## Table of mean nearest-neighbour distance and formation energy: crystals of space group Pm-3

For 13 crystals of space group Pm-3, the mean nearest-neighbour distance and formation energy were calculated with MACE-MPA-0 using MACE, and the table gives the results.

| crystal | mean nearest-neighbour distance (Å) | formation energy (eV/atom) |
|---|---|---|
| Nb6GaIn | 2.664 | -0.0941 |
| Ta6GaPb | 2.647 | 0.0715 |
| AlGaW6 | 2.560 | -0.0295 |
| AlPtW6 | 2.559 | -0.0472 |
| Ti6AuIr | 2.552 | -0.4671 |
| RhIrMo6 | 2.548 | -0.0733 |
| AlPtMo6 | 2.537 | -0.1635 |
| CoCuMo6 | 2.511 | 0.0819 |
| V6PdPt | 2.469 | -0.2824 |
| V6PtSi | 2.407 | -0.4333 |
| BaMgPt6O8 | 2.148 | -1.0591 |
| SrMgPt6O8 | 2.132 | -1.0817 |
| CaMgPt6O8 | 2.118 | -1.0783 |

The largest mean nearest-neighbour distance in the table belongs to Nb6GaIn, at 2.664 Å, and the smallest to CaMgPt6O8, at 2.118 Å. Crystals with a higher formation energy mostly have a larger mean nearest-neighbour distance as well. Compare CoCuMo6 with Nb6GaIn: the formation energy is 0.0819 eV/atom against -0.0941 eV/atom, while the mean nearest-neighbour distance is 2.511 Å against 2.664 Å, so CoCuMo6 has the smaller mean nearest-neighbour distance despite the higher formation energy. Replacing one element by the next heavier one in its group raises the mean nearest-neighbour distance each time: CaMgPt6O8 2.118 Å, SrMgPt6O8 2.132 Å, BaMgPt6O8 2.148 Å. Some of these crystals exist only on paper, and calculations of this kind do not show which can be made.